**Band gap, volume per atom and density of crystals that contain thallium**

Listed: 10 crystals that contain thallium, with their band gap, volume per atom and density from r2SCAN calculations in the unnamed code.

| crystal | structure | band gap (eV) | volume per atom (Å³) | density (g/cm³) |
|---|---|---|---|---|
| TlRhO2 | R-3m | 0.00 | 13.8 | 10.2 |
| YbTl2ClO4 | P4/mmm | 0.00 | 16.2 | 8.7 |
| ScTl2Co3 | P6/mmm | 0.00 | 16.9 | 10.3 |
| TlPbF3 | cubic perovskite | 1.85 | 21.8 | 7.1 |
| TlCl | CsCl type | 2.51 | 28.3 | 7.0 |
| TlBiSe2 | R-3m | 0.44 | 30.1 | 7.9 |
| TlBr3 | Cu3Au type | 0.00 | 30.4 | 6.1 |
| TlBr2 | R-3m | 0.00 | 32.9 | 6.1 |
| Tl2I | antifluorite | 0.00 | 45.3 | 6.5 |
| SrTlI3 | cubic perovskite | 2.92 | 51.5 | 4.3 |

The highest density belongs to ScTl2Co3, at 10.3 g/cm³. The lowest belongs to SrTlI3, at 4.3 g/cm³. Volume per atom and density mostly run opposite: a larger volume per atom usually means a lower density.

This does not hold for Tl2I and TlBr3. The volume per atom of Tl2I, 45.3 Å³, exceeds the 30.4 Å³ of TlBr3, but the density of Tl2I is higher: 6.5 g/cm³ against 6.1 g/cm³. Mean atomic mass: 178.6 u for Tl2I, 111.0 u for TlBr3. Since density equals mean atomic mass over volume per atom, the heavier atoms of Tl2I make it denser than TlBr3 despite its larger volume per atom.